**Crystals of space group C222 compared by formation energy and maximum atomic spin moment**

Below are formation energy and maximum atomic spin moment of 8 crystals of space group C222. None of the values is measured. They were computed in Quantum ESPRESSO 7.5 with PBE.

```
crystal,formation energy (eV/atom),max. spin moment of an atom (μB)
Ti3TaO8,-2.98,0.127
Ti3VO8,-2.85,0.721
Ti3WO8,-2.70,0.281
TaNbV2O8,-2.52,1.456
TaNbCr2O8,-2.40,2.409
Hf2CoNi3Si4,-0.74,0.591
Nb2MnSi6,-0.42,1.054
Cr2MoSn6,0.31,3.166
```

The trend is positive. A higher formation energy usually comes with a larger maximum atomic spin moment. Compare Hf2CoNi3Si4 with TaNbV2O8. The formation energy of Hf2CoNi3Si4 is higher, at −0.74 eV/atom against −2.52 eV/atom. The maximum atomic spin moment of Hf2CoNi3Si4 is smaller, at 0.591 μB against 1.456 μB. This breaks the trend. Cr2MoSn6 has the largest maximum atomic spin moment in the table: 3.166 μB. Ti3TaO8 has the smallest: 0.127 μB.